Films with (010) faces, mean nearest-neighbour distance and minimum direct gap

The 14 films with (010) faces in the table are listed with their mean nearest-neighbour distance and minimum direct gap. These were obtained from calculations with PBEsol in VASP 6.6.1.

| crystal | crystal structure | film | mean nearest-neighbour distance (Å) | minimum direct gap (eV) |
|---|---|---|---|---|
| KInI2(010) | – | 12 Å, K at the surface | 3.3398 | 1.3 |
| Pb2TeSe(010) | – | 8 Å, Se at the surface | 3.0055 | 0.5 |
| Cd5HgTe3Se3(010) | Cm | 20.0 Å | 2.6644 | 0.5 |
| Sr3P4(010) | Fdd2 | 8.6 Å | 2.5675 | 1.0 |
| Ag2Se(010) | Cmcm | 3.9 Å | 2.4856 | 2.0 |
| AlGaInAs3(010) | Imm2 | 8.2 Å | 2.4764 | 1.1 |
| GaIn4AsP4(010) | Cm | 6.2 Å | 2.4712 | 0.7 |
| Al5InAs3P3(010) | Cm | 17.9 Å | 2.3990 | 1.4 |
| CuAgS(010) | Cmcm | 6.7 Å | 2.2373 | 1.3 |
| TiSnO4(010) | Cmmm | 6.7 Å | 1.9452 | 2.3 |
| MgZn2O3(010) | Imm2 | 14.5 Å | 1.9389 | 1.6 |
| Al2GaInN4(010) | – | 12 Å, Ga at the surface | 1.9140 | 1.5 |
| TaAlO4(010) | Pbcn | 16.9 Å | 1.8558 | 3.3 |
| CaMgC2N4(010) | C2/m | 8.6 Å | 1.4868 | 3.2 |

Crystals with a larger mean nearest-neighbour distance mostly have a smaller minimum direct gap. Ag2Se(010) and CuAgS(010) run against this tendency. Ag2Se(010) has the larger mean nearest-neighbour distance, 2.4856 Å against 2.2373 Å, but its minimum direct gap, 2.0 eV, is larger than the 1.3 eV of CuAgS(010). Another counterexample: the mean nearest-neighbour distance is larger for KInI2(010) (3.3398 Å) than for GaIn4AsP4(010) (2.4712 Å), whereas the minimum direct gap is larger for KInI2(010) (1.3 eV) than for GaIn4AsP4(010) (0.7 eV). The mean nearest-neighbour distance is almost equal for Ag2Se(010) and GaIn4AsP4(010), at 2.4856 Å and 2.4712 Å. Their minimum direct gap differs clearly: 2.0 eV against 0.7 eV.